Effective electron mass and band gap of crystals that contain oxygen

The table lists the effective electron mass and band gap of 13 crystals that contain oxygen, calculated with AM05 in VASP. The crystal structures come from an earlier relaxation with HSE06. The mean atomic mass needs no calculation beyond the formula.

```
crystal             structure  mean atomic mass (u)  electron mass (mₑ)  band gap (eV)
SiO2                   C222_1                  20.0                0.57            5.8
YTaO4                    P2/c                  55.6                1.68            4.1
LaAlO3       cubic perovskite                  42.8                0.53            3.5
La3LuAl4O12             Im-3m                  44.6                0.51            3.4
LaLuAl2O6              P4/mmm                  46.4                0.49            3.2
LaLu3Al4O12             Im-3m                  48.2                0.47            3.1
LuAlO3       cubic perovskite                  50.0                0.44            3.0
AlCuO2                   R-3m                  30.6                0.69            2.0
AlGaCu2O4                P2/c                  36.0                0.57            1.5
AlGaCu2O4                P2/m                  36.0                0.57            1.5
GaCuO2                   R-3m                  41.3                0.47            1.0
Ba2AgSbO6                I4/m                  60.0                2.18            0.9
ZnSnO3                 I4/mcm                  46.4                0.15            0.7
```

Here the effective electron mass says little about the band gap. The largest effective electron mass in the table belongs to Ba2AgSbO6, 2.18 mₑ, the smallest to ZnSnO3, 0.15 mₑ. Measured band gaps are usually larger than those from AM05. The calculations do not settle whether these crystals can be made, and some of them have never existed outside paper.